Calculations with PBE in VASP 6.6.1 were carried out for 11 crystals that contain zinc, and the resulting refractive index, maximum zone-centre phonon frequency without LO shift, formation energy and minimum direct gap are collected below.

| crystal | structure | long-wavelength refractive index | max. phonon at Γ, no LO shift (cm⁻¹) | formation energy (eV/atom) | minimum direct gap (eV) |
|---|---|---|---|---|---|
| Zn3Se2S | Imm2 | 2.62 | 289 | −0.7332 | 1.349 |
| Zn2BeTeS2 | Imm2 | 2.58 | 504 | −0.6406 | 1.379 |
| CaZnCdS3 | P3m1 | 2.29 | 328 | −1.0420 | 1.535 |
| MgZnTe2 | Pmc2_1 | 2.63 | 250 | −0.6550 | 1.538 |
| BaZnNF | P4/nmm | 2.39 | 401 | −1.4828 | 1.554 |
| MgZn2WO6 | I4/m | 2.44 | 959 | −1.7392 | 1.652 |
| ZnS | R3m | 2.43 | 326 | −0.8033 | 2.030 |
| MgZnO2 | Pmmn | 2.05 | 593 | −2.0153 | 2.030 |
| ZnS | wurtzite | 2.42 | 322 | −0.8016 | 2.077 |
| ZnBeS2 | I-42d | 2.37 | 545 | −0.9171 | 3.223 |
| Mg4ZnO5 | C2/m | 1.88 | 567 | −2.4461 | 3.682 |

Values of the refractive index range from 1.88 for Mg4ZnO5 to 2.63 for MgZnTe2. The formation energy and the refractive index tend to rise together, with a higher formation energy usually accompanied by a higher refractive index. An exception is seen for ZnBeS2 and MgZn2WO6: ZnBeS2 has the higher formation energy of the two (−0.9171 eV/atom against −1.7392 eV/atom), yet its refractive index is lower (2.37 against 2.44). Averaged over the 3 crystals that contain oxygen, the refractive index is 2.12. For the remaining crystals the average is 2.47.